The table below lists the maximum gap near the Fermi level and maximum atomic spin moment of 6 point defects in crystals that contain sulfur, calculated with rVV10 in the unnamed code.

```
crystal  crystal structure                                     defect  max. gap near the Fermi level (eV)  max. spin moment of an atom (μB)
Sb2S3                 Pnma                 Cu-doped, cell of 40 atoms                                 0.8                             0.475
GeS2              P4_2/nmc                 Bi-doped, cell of 24 atoms                                 0.6                             0.138
S                   P3_221                 Co-doped, cell of 27 atoms                                 0.5                             0.936
SnS2             CdI2 type                 Cu-doped, cell of 27 atoms                                 0.4                             0.212
NiPS3                 C2/m  S vacancy (site 1 of 2), cell of 29 atoms                                 0.3                             1.167
MnSbS3                 R-3                S vacancy, cell of 29 atoms                                 0.2                             3.088
```

At the top of the range in maximum gap near the Fermi level sits Cu-doped Sb2S3 with 0.8 eV, and at the bottom the S vacancy in MnSbS3 with 0.2 eV. As a rule, the maximum gap near the Fermi level tends to be smaller where the maximum atomic spin moment is larger. An example that does not fit is Cu-doped Sb2S3, whose maximum atomic spin moment (0.475 μB) is larger than that of Bi-doped GeS2 (0.138 μB), although its maximum gap near the Fermi level (0.8 eV) is larger than that of Bi-doped GeS2 (0.6 eV).